Calculations with r2SCAN in VASP provide the density, mean nearest-neighbour distance and minimum direct gap of the 9 crystals that contain selenium gathered in the table below. The mean atomic mass is listed alongside the calculated values, although it follows simply from the composition given by the formula. The calculations leave open whether all of the crystals considered can be made, and a number of them exist only on paper.

| crystal | structure | density (g/cm³) | mean nearest-neighbour distance (Å) | mean atomic mass (u) | minimum direct gap (eV) |
|---|---|---|---|---|---|
| GaAgHg2Se3S | Cm | 6.695 | 2.448 | 106.0 | 0.17 |
| MgZnSe2 | P6_3mc | 4.207 | 2.483 | 61.9 | 2.25 |
| Cd8TeSe3S4 | P3m1 | 5.187 | 2.596 | 87.0 | 0.26 |
| Cd2HgSe3 | I-4m2 | 6.283 | 2.662 | 110.4 | 0.41 |
| Cd5Te2Se2S | Imm2 | 5.471 | 2.676 | 100.7 | 0.93 |
| Ge2Sn6Te2Se5S | Pm | 5.606 | 2.695 | 96.2 | 1.06 |
| ZnCd3Te3Se | R3m | 5.620 | 2.701 | 108.0 | 0.85 |
| Cd4Te3Se | R3m | 5.628 | 2.769 | 113.9 | 0.78 |
| BaAg2Se2 | P-3m1 | 6.306 | 2.857 | 102.2 | 1.01 |

The densities range from 4.207 g/cm³ for MgZnSe2 up to 6.695 g/cm³ for GaAgHg2Se3S. The mean atomic mass broadly follows the density, so that crystals whose density is higher tend to have a mean atomic mass that is higher too. The tendency does not hold everywhere. Compared with Cd4Te3Se, GaAgHg2Se3S has the higher density (6.695 g/cm³ against 5.628 g/cm³) but a mean atomic mass that is lower, 106.0 u against 113.9 u. That Cd4Te3Se is less dense than GaAgHg2Se3S despite its heavier atoms follows from the room those atoms occupy. The volume per atom is 33.61 Å³ for Cd4Te3Se, compared with 26.28 Å³ for GaAgHg2Se3S, and because density equals mean atomic mass over volume per atom, this is the whole reason. Another departure occurs between BaAg2Se2 and ZnCd3Te3Se. Here BaAg2Se2 combines the higher density, 6.306 g/cm³ as against 5.620 g/cm³, with a mean atomic mass of 102.2 u that is lower than that of ZnCd3Te3Se (108.0 u). Density is the ratio of mean atomic mass to volume per atom, and in the comparison of ZnCd3Te3Se with BaAg2Se2 the denominator decides the matter. Each atom of ZnCd3Te3Se occupies 31.92 Å³, against 26.91 Å³ in BaAg2Se2, which more than offsets the greater mass of the atoms of ZnCd3Te3Se.